## Crystals that contain silicon: minimum optical phonon frequency, band gap and maximum zone-centre phonon frequency without LO shift

For 6 crystals that contain silicon, the minimum optical phonon frequency, band gap and maximum zone-centre phonon frequency without LO shift were calculated in GPAW at the rSCAN level and are listed in the table.

| crystal | min. optical phonon at Γ (cm⁻¹) | band gap (eV) | max. phonon at Γ, no LO shift (cm⁻¹) |
|---|---|---|---|
| SiC (wurtzite) | 272 | 2.68 | 848.5 |
| Si3C5 (P-43m) | 395 | 1.71 | 916.9 |
| SiGe (wurtzite) | 77 | 0.66 | 415.9 |
| Si3Ge5 (P-43m) | 96 | 0.63 | 411.4 |
| SiGe (Pmma) | 109 | 0.59 | 486.9 |
| SiSn (Fmmm) | 73 | 0.00 | 424.5 |

SiC has the largest band gap, at 2.68 eV. SiSn has the smallest, at 0.00 eV. The minimum optical phonon frequency and the band gap tend to rise together: where the minimum optical phonon frequency is higher, the band gap is usually larger. SiGe (Pmma) goes against this tendency. Its minimum optical phonon frequency is higher than that of SiGe (wurtzite) (109 cm⁻¹ against 77 cm⁻¹), yet its band gap is smaller (0.59 eV against 0.66 eV). Among the 3 crystals that contain germanium, the band gap averages 0.63 eV. The other crystals average 1.46 eV.